# Net spin moment per atom and band gap on the k-point mesh of crystals of space group Cmmm

We calculated the net spin moment per atom and band gap on the k-point mesh of 11 crystals of space group Cmmm with PBE+U, using VASP 6.6.1, and collected the results in the table. A gap below 0.1 eV counts as zero. Unlike the other columns, the mean atomic mass comes from the chemical formula, not from the calculations.

```
crystal,mean atomic mass (u),net moment per atom (μB),gap on the k-point mesh (eV)
Li4Eu7Hg4Ge10,104.81,1.976,0.00
EuZn4Cu,79.50,1.197,0.00
Ba4HfV3O12,53.63,0.150,0.13
V2Cu3AgF12,34.91,0.111,0.00
La4NiAgO8,60.73,0.085,0.00
La4MnFeO8,56.74,0.071,0.35
GdMg4Cu,53.00,0.002,0.00
NaLa4FeO8,54.46,0.000,1.63
Ca4VFeO8,28.22,0.000,1.28
EuCoO2,60.72,0.000,0.55
BaLuV2O6,51.02,0.000,0.15
```

Averaged over the 3 crystals that contain iron, the band gap on the k-point mesh is 1.09 eV. The remaining crystals average 0.10 eV. Where the band gap on the k-point mesh is larger, the net spin moment per atom is usually smaller. One pair that goes against it is Ba4HfV3O12 (band gap on the k-point mesh 0.13 eV, net spin moment per atom 0.150 μB) and GdMg4Cu (band gap on the k-point mesh 0.00 eV, net spin moment per atom 0.002 μB). Ba4HfV3O12 has the larger band gap on the k-point mesh, yet its net spin moment per atom is larger.